The change in volume per atom and substitution energy were calculated for 13 point defects in crystals that contain sulfur. The method is PBEsol. The program is the unnamed code.

| crystal | crystal structure | defect | change in volume (%) | substitution energy (eV) |
|---|---|---|---|---|
| TiNbS4 | Cmmm | Cl-doped, cell of 24 atoms | 0.907 | -0.782 |
| Ba2CuHgS4 | P4/mmm | Se-doped, cell of 32 atoms | 0.674 | 0.091 |
| CdS | wurtzite | Ga-doped, cell of 36 atoms | -0.283 | 0.737 |
| ZnCu2SiS4 | Pmn2_1 | Ge-doped, cell of 32 atoms | 0.902 | 0.889 |
| PtS | P4_2/m | Ag-doped, cell of 32 atoms | 1.286 | 0.966 |
| CoCu2SnS4 | I-42m | Sb-doped, cell of 32 atoms | 4.288 | 1.495 |
| Cu2ZnSnS4 | I-42m | P-doped, cell of 32 atoms | -1.948 | 1.577 |
| NbPS4 | I-4 | W-doped, cell of 48 atoms | 0.308 | 1.695 |
| Cu2AgPS4 | I-42m | Hg-doped, cell of 32 atoms | 3.675 | 1.859 |
| Zn3HgS4 | P-4m2 | Sb-doped, +1.2% biaxial strain in the (001) plane, cell of 32 atoms | 1.992 | 2.006 |
| MgCdSeS | P3m1 | Ag-doped, cell of 36 atoms | -0.485 | 2.160 |
| MgHgS2 | Cm | Au-doped, cell of 32 atoms | -0.283 | 3.835 |
| BeS | zinc blende | Sb-doped, cell of 54 atoms | 1.794 | 4.772 |

The change in volume per atom varies without a clear pattern as the substitution energy changes. The defects are neutral. Their energies are for atoms exchanged with the pure elements.